Crystals that contain indium: mean nearest-neighbour distance and formation energy

The table lists mean nearest-neighbour distance and formation energy for 9 crystals that contain indium, calculated with LDA in CP2K. Mean atomic mass is taken from the formula alone.

| crystal | structure | mean atomic mass (u) | mean nearest-neighbour distance (Å) | formation energy (eV/atom) |
|---|---|---|---|---|
| Sc2GaInN4 | P2/m | 41 | 2.19 | -1.2323 |
| Ti4AlInN2 | P-6m2 | 45 | 2.25 | -1.4344 |
| YSc2In2N5 | Imm2 | 48 | 2.26 | -1.3476 |
| AlInAs2 | P3m1 | 73 | 2.48 | -0.3241 |
| AlIn3SbAsP2 | Cm | 79 | 2.49 | -0.2210 |
| GaInSbN | Pmm2 | 80 | 2.20 | -0.0175 |
| AlIn2As3 | I-4m2 | 80 | 2.53 | -0.2946 |
| In2Te2S | R3m | 103 | 2.79 | -0.3648 |
| InTe | I4/mcm | 121 | 2.98 | -0.2690 |

Crystals with a larger mean nearest-neighbour distance mostly have a higher mean atomic mass, with some exceptions. AlInAs2 and GaInSbN go against this: AlInAs2 has the larger mean nearest-neighbour distance (2.48 Å against 2.20 Å) but the lower mean atomic mass (73 u against 80 u).